Crystals of three elements: minimum direct gaps

Calculated with PBE in Quantum ESPRESSO 7.5, the minimum direct gaps of 6 crystals of three elements are summarized in the following table. Unlike the other columns, the mean atomic mass is obtained from the formula rather than from the calculations.

| crystal | structure | mean atomic mass (u) | minimum direct gap (eV) |
|---|---|---|---|
| NaYO2 | I4_1/amd | 36 | 4.24 |
| BC2N | P222_1 | 12 | 2.14 |
| MgSO | R3 | 24 | 2.08 |
| Mn2PF | R-3m | 40 | 0.99 |
| CuAsSe2 | R3m | 74 | 0.72 |
| Rb2NiTe2 | Immm | 97 | 0.65 |

Among the crystals listed, the largest minimum direct gap is found for NaYO2, at 4.24 eV, while Rb2NiTe2 has the smallest, at 0.65 eV. Across the table, minimum direct gap and mean atomic mass broadly move in opposite directions. Exceptions do occur. NaYO2 has a larger minimum direct gap than BC2N (4.24 eV against 2.14 eV), yet its mean atomic mass is higher (36 u against 12 u).